Calculated lattice parameter b, maximum zone-centre phonon frequency without LO shift and band gap of crystals of space group C222 that contain oxygen

The table lists the lattice parameter b, maximum zone-centre phonon frequency without LO shift and band gap of 14 crystals of space group C222 that contain oxygen, calculated with PBEsol in the unnamed code.

<table>
<tr><th>crystal</th><th>b (Å)</th><th>max. phonon at Γ, no LO shift (cm⁻¹)</th><th>band gap (eV)</th></tr>
<tr><td>Si2CO6</td><td>8.13</td><td>1259.41</td><td>5.89</td></tr>
<tr><td>Ge2CO6</td><td>8.52</td><td>1147.18</td><td>3.42</td></tr>
<tr><td>SnC2O6</td><td>8.84</td><td>1164.31</td><td>2.34</td></tr>
<tr><td>TiC2O6</td><td>8.96</td><td>1227.56</td><td>2.78</td></tr>
<tr><td>HfSi3O8</td><td>9.02</td><td>925.74</td><td>4.75</td></tr>
<tr><td>Ge2SnO6</td><td>9.80</td><td>998.72</td><td>2.55</td></tr>
<tr><td>HfTi3O8</td><td>9.85</td><td>828.34</td><td>2.28</td></tr>
<tr><td>Ti2SnO6</td><td>10.24</td><td>959.34</td><td>3.57</td></tr>
<tr><td>Hf2TiO6</td><td>10.25</td><td>954.29</td><td>4.30</td></tr>
<tr><td>ZrHf2TiO8</td><td>10.35</td><td>823.07</td><td>3.00</td></tr>
<tr><td>Zr2HfTiO8</td><td>10.39</td><td>808.68</td><td>3.03</td></tr>
<tr><td>TiPb2O6</td><td>10.41</td><td>881.16</td><td>1.46</td></tr>
<tr><td>HfSn3O8</td><td>10.44</td><td>756.40</td><td>2.43</td></tr>
<tr><td>Zr3HfO8</td><td>10.62</td><td>785.17</td><td>3.98</td></tr>
</table>

Of the crystals listed, Zr3HfO8 has the largest lattice parameter b (10.62 Å) and Si2CO6 the smallest lattice parameter b (8.13 Å). As a rule, though with exceptions, the crystals with a higher maximum zone-centre phonon frequency without LO shift have a smaller lattice parameter b.

TiC2O6 and Ge2CO6 run against this tendency: TiC2O6 has the higher maximum zone-centre phonon frequency without LO shift (1227.56 cm⁻¹ against 1147.18 cm⁻¹), yet its lattice parameter b is larger (8.96 Å against 8.52 Å). The tendency also fails for Ti2SnO6 relative to HfSi3O8. With a higher maximum zone-centre phonon frequency without LO shift of 959.34 cm⁻¹ compared with 925.74 cm⁻¹, Ti2SnO6 nevertheless shows a larger lattice parameter b, 10.24 Å against 9.02 Å. Crystals that contain carbon, 4 in number, average a lattice parameter b of 8.61 Å. The rest average 10.14 Å.